## Effective electron mass and effective hole mass for a set of crystals of 5 elements

Here are calculated values for 7 crystals of 5 elements, covering effective electron mass and effective hole mass, obtained with LDA using SIESTA 5.4.2. The crystal structures were relaxed beforehand with r2SCAN. The mean atomic mass given in the table is derived from the formula alone.

| crystal | electron mass (mₑ) | hole mass (mₑ) | mean atomic mass (u) |
|---|---|---|---|
| Y2ScAlInN5 (Imm2) | 0.325 | 0.42 | 43.46 |
| Mn2Cu4SiGeS8 (Pm) | 1.357 | 0.51 | 45.08 |
| LiTiSnBiO6 (R3) | 0.827 | 1.39 | 47.85 |
| CsRbAgAsCl6 (F-43m) | 0.323 | 0.39 | 61.39 |
| BaSrHfSnO6 (R-3m) | 0.358 | 1.11 | 61.81 |
| Al2GaInSbAs3 (P1) | 0.038 | 0.09 | 73.13 |
| Al2In2SbAs2P (P1) | 0.058 | 0.39 | 73.27 |

There is a general tendency for the effective electron mass to be larger where the effective hole mass is larger, with some exceptions. The trend breaks for LiTiSnBiO6 relative to Mn2Cu4SiGeS8, where a larger effective hole mass (1.39 mₑ rather than 0.51 mₑ) comes with an effective electron mass that is smaller, namely 0.827 mₑ rather than 1.357 mₑ. Whether all of these crystals can actually be made is not something these calculations can answer, and some have so far existed only on paper.